### Computed effective hole mass and minimum direct gap of crystals that contain tellurium

Below you find the effective hole mass and minimum direct gap for 9 crystals that contain tellurium. The numbers are calculated values. We used PBEsol in GPAW. Before these calculations, the structures had been relaxed with rev-vdW-DF2. No calculation is behind the mean atomic mass. You can read it off the formula.

| crystal | structure | mean atomic mass (u) | hole mass (mₑ) | minimum direct gap (eV) |
|---|---|---|---|---|
| Ga4TeSe2S | Cm | 74.56 | 0.280 | 0.8 |
| Ge4TeSe2S | Pm | 76.02 | 0.521 | 0.6 |
| ScGeSb3Te7 | P3m1 | 114.67 | 0.133 | 0.4 |
| Ge2BiSbTe5 | P3m1 | 123.78 | 0.057 | 0.4 |
| GeBiSbTe4 | R3m | 130.54 | 0.063 | 0.3 |
| Sn2Pb2Te3Se | Pm | 139.20 | 0.204 | 0.5 |
| W4Te7Se | P3m1 | 142.29 | 1.341 | 0.7 |
| GeBi3SbTe7 | P3m1 | 142.88 | 0.065 | 0.3 |
| Pb4TeSe2S | Pm | 143.30 | 0.221 | 0.4 |

The largest effective hole mass belongs to W4Te7Se (1.341 mₑ). The smallest effective hole mass belongs to Ge2BiSbTe5 (0.057 mₑ). Compare the effective hole mass with the minimum direct gap. On the whole, a larger effective hole mass comes with a larger minimum direct gap.

Take GeBi3SbTe7 and Ge2BiSbTe5. The effective hole mass of GeBi3SbTe7 is larger, 0.065 mₑ against 0.057 mₑ. But its minimum direct gap is smaller, 0.3 eV against 0.4 eV. Among the crystals that contain selenium, 5 in all, the mean effective hole mass is 0.513 mₑ. Among the others it is 0.080 mₑ.